### Calculated mean nearest-neighbour distance, Young's modulus and formation energy for crystals of space group Cmcm

This entry collects mean nearest-neighbour distance, Young's modulus and formation energy of 12 crystals of space group Cmcm, each obtained with PET-OMat-S in UPET.

```
crystal   mean nearest-neighbour distance (Å)  Young's modulus (GPa)  formation energy (eV/atom)
ScRe2SiC                                 2.18                  160.0                       -0.35
Li2AgSb                                  2.78                   41.5                       -0.42
FeNiSi                                   2.37                  168.8                       -0.29
Na2NiAs2                                 2.65                   41.0                       -0.35
YRe2GeC                                  2.22                  171.2                       -0.30
CoNi2B3                                  1.95                  302.8                       -0.27
CeFeNiSi                                 2.47                   93.8                       -0.57
Fe3B                                     2.10                  258.9                       -0.21
Na2PdAs2                                 2.73                   26.6                       -0.42
ZrTi2N3                                  2.14                  342.6                       -1.74
Ta2AlC3                                  2.17                  467.0                       -0.32
Zr3BiN                                   2.44                  114.0                       -0.91
```

The Young's modulus ranges from 26.6 GPa for Na2PdAs2 to 467.0 GPa for Ta2AlC3. Where the mean nearest-neighbour distance is larger, the Young's modulus is mostly lower. The tendency does not hold for Ta2AlC3 and CoNi2B3. With a larger mean nearest-neighbour distance (2.17 Å against 1.95 Å), Ta2AlC3 still has a higher Young's modulus (467.0 GPa against 302.8 GPa).